Crystals of space group R-3m that contain silver: calculated mean nearest-neighbour distance, formation energy and density

For 9 crystals of space group R-3m that contain silver, the mean nearest-neighbour distance, formation energy and density given in the table were obtained from PET-OMAD-S calculations performed with UPET. The mean atomic mass given in the table follows from the composition alone and does not depend on the calculations.

<table>
<tr><th>crystal</th><th>mean nearest-neighbour distance (Å)</th><th>mean atomic mass (u)</th><th>formation energy (eV/atom)</th><th>density (g/cm³)</th></tr>
<tr><td>La2ZnAg4Pb</td><td>2.9009</td><td>123</td><td>−0.2340</td><td>9.03</td></tr>
<tr><td>AgSn</td><td>2.9198</td><td>113</td><td>0.0333</td><td>8.90</td></tr>
<tr><td>Ag2Sn</td><td>2.8734</td><td>111</td><td>0.0688</td><td>9.50</td></tr>
<tr><td>InAg</td><td>2.9286</td><td>111</td><td>−0.0006</td><td>9.30</td></tr>
<tr><td>TaAgAs2</td><td>2.6882</td><td>110</td><td>−0.0450</td><td>10.14</td></tr>
<tr><td>TaAgP2</td><td>2.5828</td><td>88</td><td>−0.1786</td><td>8.88</td></tr>
<tr><td>Hf2AgN3</td><td>2.1169</td><td>84</td><td>−1.3053</td><td>10.52</td></tr>
<tr><td>TaAgN2</td><td>2.2104</td><td>79</td><td>−0.4071</td><td>10.79</td></tr>
<tr><td>LiAg</td><td>2.7679</td><td>57</td><td>−0.1438</td><td>6.07</td></tr>
</table>

Across the table, the mean atomic mass generally follows the mean nearest-neighbour distance: where the mean nearest-neighbour distance is larger, the mean atomic mass is usually higher too. Not all pairs follow the trend. For InAg, the mean nearest-neighbour distance is larger than for La2ZnAg4Pb (2.9286 Å against 2.9009 Å), while the mean atomic mass of InAg (111 u) is lower than that of La2ZnAg4Pb (123 u). Replacing one element by its heavier group neighbour raises the mean nearest-neighbour distance at each step of the series TaAgN2 2.2104 Å, TaAgP2 2.5828 Å, TaAgAs2 2.6882 Å. The largest mean nearest-neighbour distance in the table is found for InAg, at 2.9286 Å, and the smallest for Hf2AgN3, at 2.1169 Å.